Below are 12 point defects in crystals that contain tungsten with their maximum gap near the Fermi level and distance to the site's neighbours, calculated with PBEsol using GPAW 26.7.0.

```
crystal    crystal structure                             defect  max. gap near the Fermi level (eV)  mean distance to neighbours (Å)
W3MoO12                 Pmm2          V-doped, cell of 32 atoms                                0.38                           1.8226
W2MoSe2S4                  –                      25% Fe, sheet                                0.50                           2.3238
WMoS4                      –                    16.7% Bi, sheet                                0.53                           2.6728
WAsBr                      –  Te-doped, sheet, cell of 36 atoms                                0.70                           2.7339
WO3                  P-42_1m                            8.33% F                                0.85                           1.9319
WTe2                       –  Re-doped, sheet, cell of 36 atoms                                0.86                           2.6719
W2MoSe3S3                  –  Cl-doped, sheet, cell of 27 atoms                                1.34                           2.5238
WMoTeS3                    –                    16.7% Ta, sheet                                1.54                           2.4291
W2Se3S                     –                    16.7% As, sheet                                1.57                           2.5619
WSe2                       –  Mo-doped, sheet, cell of 36 atoms                                1.59                           2.5200
WSeS                       –                    8.33% As, sheet                                1.74                           2.5577
ZnCdW2O8                  P2                            12.5% F                                2.81                           2.2844
```

Te-doped WAsBr has the largest distance to the site's neighbours in the table, at 2.7339 Å. V-doped W3MoO12 has the smallest distance to the site's neighbours, at 1.8226 Å. Sorting by maximum gap near the Fermi level leaves the distance to the site's neighbours scattered without a visible pattern. In the table, 3 crystals contain oxygen. Their mean distance to the site's neighbours is 2.0130 Å, compared with 2.5550 Å for the rest.